### Lattice parameter b and lattice parameter a across crystals of space group Immm that contain sulfur

For 7 crystals of space group Immm that contain sulfur, we calculated the lattice parameter b and lattice parameter a. The calculations used PET-MAD-S 1.6 and were carried out in UPET.

| crystal | b (Å) | a (Å) |
|---|---|---|
| Hg2SnS3 | 5.5190 | 3.9954 |
| Ge2SnS3 | 5.5723 | 3.9178 |
| Sn5SeS4 | 5.8725 | 4.1493 |
| CdPb2S3 | 5.8959 | 4.0406 |
| SnPb2S3 | 5.9346 | 4.1958 |
| Pb3SeS2 | 6.0522 | 4.2727 |
| Rb2PtS2 | 7.2928 | 3.6758 |

For this set of crystals, the lattice parameter a does not track the lattice parameter b. Crystals that contain lead number 3 here. They have a mean lattice parameter a of 4.1697 Å, while the others have one of 3.9346 Å. Pb3SeS2 has the largest lattice parameter a in the table. The smallest belongs to Rb2PtS2.